The table lists the net spin moment per atom and band gap of 6 crystals that contain oxygen, which we calculate with HSEsol in VASP. We use crystal structures that were previously relaxed with PBE.

```
crystal             net moment per atom (μB)  band gap (eV)
EuO (rock salt)                          3.5          0.000
NaNdO2 (I4_1/amd)                        0.8          3.714
CoH4Cl2O2 (Immm)                         0.3          4.471
BaCr2Bi2O (P4/mmm)                       1.0          0.000
FeO (rock salt)                          2.0          0.000
MnH4Cl2O2 (C2/m)                         0.6          4.886
```

In most cases, the crystal with the larger net spin moment per atom has the smaller band gap. MnH4Cl2O2 departs from this trend: its net spin moment per atom is larger than that of CoH4Cl2O2 (0.6 μB against 0.3 μB), yet its band gap is larger (4.886 eV against 4.471 eV).